Calculated with PET-MAD-S 1.6+D3(BJ) in UPET, the distance to the site's neighbours and change in volume per atom of 10 point defects in crystals that contain cadmium are collected in the table below.

```
crystal,crystal structure,defect,mean distance to neighbours (Å),change in volume (%)
CsCd4As3,P4/mmm,"Ba-doped, cell of 32 atoms",4.0678,-2.7
CdHg2Te3,Imm2,"Bi-doped, cell of 30 atoms",3.0251,2.2
CdHg3Te4,Pmm2,"Li-doped, cell of 32 atoms",2.6938,-1.4
CdSnSb2,I-42d,"Au-doped, +0.75% biaxial strain in the (001) plane, cell of 32 atoms",2.6803,-0.8
ZnCdTe2,R3m,14.3% Al,2.6282,-1.1
Al2CdSe4,I-4,"Mg-doped, cell of 35 atoms",2.5425,0.5
Cd6SeS5,Cm,"Zn-doped, cell of 36 atoms",2.3923,-1.4
CdCu2GeS4,Pmn2_1,"Ga-doped, cell of 32 atoms",2.3315,-1.4
CsCdF3,cubic perovskite,"In-doped, cell of 40 atoms",2.0952,-0.3
AlInCdO4,R3m,"Si-doped, cell of 28 atoms",1.7661,-1.0
```

In these data, change in volume per atom and distance to the site's neighbours do not appear to be related in any clear way. With 2.2 %, Bi-doped CdHg2Te3 has the largest change in volume per atom listed, while Ba-doped CsCd4As3 has the smallest at -2.7 %.